Calculated values of surface energy and mean nearest-neighbour distance across films that contain selenium

For 7 films that contain selenium, the surface energy and mean nearest-neighbour distance were calculated with PET-OMat-S using UPET 0.3.1, and the results are collected in the table below.

| crystal | crystal structure | film | surface energy (J/m²) | mean nearest-neighbour distance (Å) |
|---|---|---|---|---|
| Zn4CdTe4Se(100) | Imm2 | 6.4 Å | 0.25 | 2.58 |
| CdSe(110) | zinc blende | 17.2 Å | 0.26 | 2.65 |
| CsRbLu2Se4(010) | C2/m | 10.4 Å | 0.43 | 2.94 |
| MgZn2SeS2(100) | I-4m2 | 6.0 Å | 0.45 | 2.36 |
| TiSe(001) | Pnma | 9.3 Å | 0.82 | 2.51 |
| Co3Se4(001) | C2/m | 15.8 Å | 1.03 | 2.33 |
| Ta2SeC(010) | Imm2 | 6.4 Å | 1.18 | 2.23 |

As a rule, though not in every case, the mean nearest-neighbour distance is smaller where the surface energy is higher. The tendency does not hold for CsRbLu2Se4(010) and Zn4CdTe4Se(100). The surface energy is 0.43 J/m² for CsRbLu2Se4(010) and 0.25 J/m² for Zn4CdTe4Se(100), while the mean nearest-neighbour distance is 2.94 Å and 2.58 Å respectively, so the mean nearest-neighbour distance of CsRbLu2Se4(010) is larger. The largest mean nearest-neighbour distance in the table belongs to CsRbLu2Se4(010), at 2.94 Å, and the smallest to Ta2SeC(010), at 2.23 Å.